Computed defect formation energy and density of states near the Fermi level of selected point defects in crystals that contain tantalum

This table covers 12 point defects in crystals that contain tantalum. For each of them it gives the defect formation energy and density of states near the Fermi level. The values come from r2SCAN calculations run in VASP 6.6.1.

```
crystal     crystal structure                                                      defect  defect formation energy (eV)  DOS within 0.4 eV of the Fermi level (states/eV per atom)
TaNbC2                   R-3m                                Ta vacancy, cell of 27 atoms                           3.9                                                      0.270
ZrTaNb2N4               P-6m2                            H interstitial, cell of 33 atoms                           0.6                                                      0.240
TaNbN2                  P-6m2                         Nb-on-Ta antisite, cell of 48 atoms                          −0.2                                                      0.165
Ta3CN2                   Pmm2             C-on-N antisite (site 3 of 3), cell of 24 atoms                           2.4                                                      0.254
Ta5Si3               P6_3/mcm                            N interstitial, cell of 33 atoms                          −3.6                                                      0.434
HfTaCN                    R3m                                 N vacancy, cell of 27 atoms                           2.8                                                      0.312
TiTaNbAl9                Fmm2  Al vacancy (next to 8 Al, 2 Ta and 2 Ti), cell of 35 atoms                           2.8                                                      0.357
TaNb3AsP3                Pmm2  Ta-on-Nb antisite (next to 2 As and 4 P), cell of 32 atoms                           0.2                                                      0.209
TaSn2                  I4/mcm                         Ta-on-Sn antisite, cell of 24 atoms                           0.9                                                      0.451
TaNb2C3                  P2/m                   C vacancy (site 2 of 4), cell of 23 atoms                           0.4                                                      0.339
Ti3TaSi3Ge               Pmm2                         Ta-on-Ge antisite, cell of 32 atoms                           0.7                                                      0.597
Ta2WMoP4                 Amm2                  Ta vacancy (site 1 of 2), cell of 23 atoms                           3.4                                                      0.346
```

No crystal in the table exceeds the defect formation energy of the Ta vacancy in TaNbC2, which is 3.9 eV. None falls below that of the N interstitial in Ta5Si3, which is −3.6 eV. A crystal's defect formation energy gives no clear hint of its density of states near the Fermi level in this set. Taken together, the 4 crystals that contain carbon average 2.4 eV in defect formation energy. The remaining crystals average 0.6 eV.